# Computed density of states near the Fermi level and volume per atom for crystals that contain hafnium

We calculated the density of states near the Fermi level and volume per atom of 20 crystals that contain hafnium using PW91 as implemented in VASP, and the results are collected in the following table.

```
crystal       structure  DOS within 0.2 eV of the Fermi level (states/eV per atom)  volume per atom (Å³)
HfSnSe4           P-4m2                                                       0.21                  25.7
SrHfCu2Sb4         P4mm                                                       0.38                  23.7
Hf3Sn             Fm-3m                                                       1.62                  21.7
HfRuSe4          P4/mmm                                                       0.36                  21.0
Hf2CdAg            P4mm                                                       0.39                  20.9
HfZn2       cubic Laves                                                       1.16                  16.5
HfCo          CsCl type                                                       1.02                  15.7
HfN         zinc blende                                                       0.33                  14.8
HfMoPC             P3m1                                                       0.46                  13.9
ZrHfN2            P-6m2                                                       0.27                  11.9
Zr2HfTaN4         P-6m2                                                       0.37                  11.7
HfMoCO             P3m1                                                       0.42                  11.5
HfWC2              R-3m                                                       0.28                  11.4
HfRuN2            P-6m2                                                       0.72                  11.1
Hf3Ti2N5         I4/mmm                                                       0.40                  11.0
ZrHfTi2N4          Cmmm                                                       0.44                  10.9
HfTiN2            P-6m2                                                       0.28                  10.7
HfTiWN3            P3m1                                                       0.47                  10.5
HfTiMoN3           P3m1                                                       0.52                  10.5
HfTiRuN3           P3m1                                                       0.45                  10.4
```

The volume per atom is largest for HfSnSe4 (25.7 Å³) and smallest for HfTiRuN3 (10.4 Å³). In this set of crystals, knowing the volume per atom gives little indication of the density of states near the Fermi level. A mean volume per atom of 11.3 Å³ is found for the 10 crystals that contain nitrogen, against 18.2 Å³ for the remaining crystals.